I ran PBEsol calculations in GPAW 26.7.0 for 12 point defects in crystals that contain indium, and the table gives the resulting maximum shift of a host atom and outward shift of the neighbours.

| crystal | crystal structure | defect | max. shift of a host atom (Å) | mean outward shift of neighbours (Å) |
|---|---|---|---|---|
| AlInP2 | P-4m2 | In-on-P antisite, cell of 32 atoms | 0.314 | 0.163 |
| InN | rock salt | In vacancy, cell of 31 atoms | 0.155 | 0.155 |
| Al2InP3 | P3m1 | Al-on-P antisite (next to 1 Al and 3 In), cell of 24 atoms | 0.308 | 0.104 |
| LiInTe2 | P3m1 | In-on-Li antisite, cell of 36 atoms | 0.142 | 0.095 |
| Na2Li4InSb | R-3m | Sb-on-Li antisite (next to 3 In, 6 Li, 4 Na and 1 Sb), cell of 32 atoms | 0.448 | 0.044 |
| AlIn5As5P | Cm | Al-on-As antisite (site 5 of 5), cell of 24 atoms | 0.083 | 0.027 |
| Ga2InAu2 | P6_3/mmc | In vacancy, cell of 29 atoms | 0.073 | -0.012 |
| InAs | wurtzite | As-on-In antisite, cell of 36 atoms | 0.042 | -0.026 |
| AlGa3In2As6 | P3m1 | Ga-on-In antisite (site 1 of 2), cell of 36 atoms | 0.140 | -0.124 |
| Zn2InCuSe4 | I-42m | Zn vacancy, cell of 31 atoms | 0.167 | -0.159 |
| In3AsP2 | P3m1 | P vacancy (site 1 of 2), cell of 23 atoms | 0.726 | -0.217 |
| LuInAu2 | Heusler | Lu vacancy, cell of 31 atoms | 0.327 | -0.327 |

I could not see any clear link between the maximum shift of a host atom and the outward shift of the neighbours in these results. The In-on-Li antisite in LiInTe2 and the Ga-on-In antisite in AlGa3In2As6 had nearly the same maximum shift of a host atom (0.142 Å and 0.140 Å) but clearly different outward shift of the neighbours: 0.095 Å against -0.124 Å. The 4 crystals that contain phosphorus had a mean maximum shift of a host atom of 0.358 Å, against 0.187 Å for the rest.